**A table of net spin moment per atom, elastic constant C12, elastic constant C11 and Young's modulus for crystals with the half-Heusler structure that contain antimony**

Here we look at 8 crystals with the half-Heusler structure that contain antimony. For each one, the table gives the net spin moment per atom, elastic constant C12, elastic constant C11 and Young's modulus, calculated with PBEsol using VASP 6.6.1.

```
crystal  net moment per atom (μB)  C12 (GPa)  C11 (GPa)  Young's modulus (GPa)
ZrCoSb                       0.03       78.0        293                 214.21
TiCoSb                       0.05       92.0        286                 209.06
TiFeSb                       0.32       89.8        229                 130.80
MnIrSb                       1.00      133.5        208                 123.21
MnNiSb                       1.33       94.5        194                 145.64
MnPtSb                       1.34      117.2        160                  88.71
MnPdSb                       1.34      101.5        134                  72.99
TbNiSb                       2.00       47.0        201                 144.28
```

Of all the crystals in the table, ZrCoSb has the highest Young's modulus, at 214.21 GPa, and MnPdSb has the lowest Young's modulus, at 72.99 GPa. Comparing any two crystals in the table, the one with the higher elastic constant C11 will usually have the higher Young's modulus too. This is a general pattern rather than a rule without exceptions. We can see an exception when we compare TiFeSb with MnNiSb. TiFeSb has the higher elastic constant C11 (229 GPa against 194 GPa), and yet its Young's modulus of 130.80 GPa is lower than the 145.64 GPa of MnNiSb. We might expect a steady trend when one element moves down its group. In MnNiSb 145.64 GPa, MnPdSb 72.99 GPa, MnPtSb 88.71 GPa, however, the Young's modulus goes up at some steps and down at others.